Crystals of space group Pc: Debye temperature, volume per atom and shear modulus

The Debye temperature, volume per atom and shear modulus of 17 crystals of space group Pc in this table come from MACE-MPA-0 calculations in MACE.

```
crystal        elastic Debye temperature (K)  volume per atom (Å³)  shear modulus (GPa)
HfWO4                                 373.03                 11.74                64.57
LuTaO4                                373.55                 12.32                63.26
PdPtSiGe                              291.54                 15.77                50.62
Mn2Fe2CoNiPt2                         340.53                 13.00                67.66
In4As3P                               228.41                 28.85                22.69
RbKSnI6                                68.11                 45.58                 2.13
YTaSiGe                               367.26                 18.58                71.26
Fe2GeSeS2                             505.36                 14.58                87.97
HfVSe4                                211.48                 21.39                22.09
HfTiS4                                327.84                 18.62                36.26
Fe2SbAsS2                             484.31                 15.48                89.45
SnSiO4                                363.19                 16.30                28.06
HfTa2NbV2C4                           468.07                 12.30               111.42
Zn2SiGeSb4                            205.05                 28.87                18.33
Mg2SiGeN4                             731.53                 11.52                90.91
Al4As3P                               394.19                 22.66                37.35
TiNbO4                                548.22                 10.32                70.51
```

The highest Debye temperature belongs to Mg2SiGeN4 (731.53 K), the lowest to RbKSnI6 (68.11 K). The Debye temperature and the shear modulus tend to rise together: a higher Debye temperature mostly comes with a higher shear modulus. Compare Al4As3P and Mn2Fe2CoNiPt2: the Debye temperature is higher for Al4As3P (394.19 K, against 340.53 K), but the shear modulus is lower (37.35 GPa, against 67.66 GPa).